Computed maximum atomic spin moment and gap between filled and empty levels for a set of hydrogen interstitials

With GPAW, the maximum atomic spin moment and gap between filled and empty levels were computed at the LDA level for 9 hydrogen interstitials, which are collected in the following table. These calculations were performed on structures that had already been relaxed at the r2SCAN level.

\begin{tabular}{lrrrr}
\hline
crystal & crystal structure & defect & max. spin moment of an atom (μB) & gap between filled and empty levels (eV) \\
\hline
WO3 & ReO3 type & H interstitial, cell of 33 atoms & 0.22 & 0.000 \\
BaTiSi3O9 & P-6c2 & H interstitial, cell of 29 atoms & 0.52 & 0.000 \\
NaHS & P2\_1/m & H interstitial, cell of 37 atoms & 0.23 & 0.125 \\
MnS & R-3m & H interstitial, cell of 29 atoms & 3.98 & 0.290 \\
LiSi2N3 & Cmc2\_1 & H interstitial, cell of 37 atoms & 0.08 & 0.434 \\
CaI2 & Pnnm & H interstitial, cell of 25 atoms & 0.15 & 0.785 \\
MgS & wurtzite & H interstitial, cell of 37 atoms & 0.19 & 1.058 \\
SrF2 & fluorite & H interstitial, cell of 25 atoms & 0.23 & 2.324 \\
AlF3 & R-3c & H interstitial, cell of 33 atoms & 0.25 & 2.581 \\
\hline
\end{tabular}

When the crystals are ordered by gap between filled and empty levels, the values of the maximum atomic spin moment show no clear trend.